For 9 crystals of two elements, the following table gives the band gaps as calculated with AM05 in SIESTA 5.4.2. Keep in mind that the mean atomic mass column is taken from the formula, not from the calculations.

```
crystal,structure,mean atomic mass (u),band gap (eV)
LaP,rock salt,84.9,0.00
SnSb,R-3m,120.2,0.00
GaSb,zinc blende,95.7,0.11
GaP,wurtzite,50.3,1.31
CdS,wurtzite,72.2,1.37
GaP,zinc blende,50.3,1.60
Li2Se,antifluorite,31.0,3.06
SrCl2,fluorite,52.8,5.50
KF,rock salt,29.0,6.14
```

As a rule of thumb, the mean atomic mass tends to be lower where the band gap is larger. There are exceptions. Not every crystal fits, though. SrCl2 has a larger band gap than GaP (wurtzite) (5.50 eV against 1.31 eV), yet a higher mean atomic mass (52.8 u against 50.3 u). Band gaps from AM05 are typically smaller than measured band gaps.